For 8 crystals of space group P-6m2 that contain selenium, the following table gives the lattice parameter a and formation energy. These values come from calculations with r2SCAN+D3(BJ), carried out in VASP.

| crystal | a (Å) | formation energy (eV/atom) |
|---|---|---|
| W2SeS3 | 3.20 | -0.8805 |
| MoSeS | 3.23 | -0.8928 |
| Ti2WMoSe8 | 3.38 | -0.9087 |
| ScNbTe2Se2 | 3.79 | -0.8972 |
| GaInSeS | 3.81 | -0.7096 |
| Ga2TeSe | 3.92 | -0.5169 |
| In2TeSe | 4.17 | -0.5371 |
| ZnSnTeSe | 4.20 | -0.2299 |

Of all the crystals in the table, ZnSnTeSe has the largest lattice parameter a, at 4.20 Å, whereas W2SeS3 has the smallest lattice parameter a, at 3.20 Å. The table suggests that the formation energy follows the lattice parameter a in the same direction, so that a larger lattice parameter a generally goes along with a higher formation energy. Ti2WMoSe8 and W2SeS3 run against this tendency. Ti2WMoSe8 has the larger lattice parameter a (3.38 Å against 3.20 Å), while its formation energy of -0.9087 eV/atom is lower than the -0.8805 eV/atom of W2SeS3. A mean lattice parameter a of 4.02 Å is found for the 4 crystals that contain tellurium, against 3.41 Å for all the rest.